### Results for crystals that contain aluminium: minimum direct gap and volume per atom

For 12 crystals that contain aluminium, the minimum direct gap and volume per atom were calculated with PBEsol using Quantum ESPRESSO. The results are collected in the following table. The mean atomic mass listed in the table is not a result of the calculations but follows directly from the chemical formula.

```
crystal,structure,mean atomic mass (u),minimum direct gap (eV),volume per atom (Å³)
ScAlO3,Pnma,24.0,4.85,9.3
KAlAgF5,Pmmm,33.6,3.19,15.0
Al2GaInO6,P-6m2,33.5,2.09,10.9
Al2GaInN4,I-42m,36.8,1.86,11.8
Al3GaP4,Cm,34.3,1.78,20.4
AlGaS3,R-3c,38.6,1.38,18.1
Y3Al2InN6,Cm,43.3,1.37,14.3
Al2InSbN4,Pm,43.3,1.29,13.5
Al3B3AsN5,Cm,21.5,1.10,10.5
Cs2AlInH6,Fm-3m,41.4,1.10,16.0
YScAlN3,Imm2,33.8,1.03,11.4
Al3BiAs2,Imm2,73.3,0.58,25.5
```

No crystal in the table exceeds the volume per atom of Al3BiAs2, which is 25.5 Å³, and none falls below that of ScAlO3, which is 9.3 Å³. In general, the volume per atom is larger where the mean atomic mass is higher, with some exceptions. One departure from the trend concerns Al2InSbN4 and Al3GaP4. With a mean atomic mass of 43.3 u, Al2InSbN4 lies above Al3GaP4 at 34.3 u, but its volume per atom, 13.5 Å³, is smaller than that of Al3GaP4, 20.4 Å³.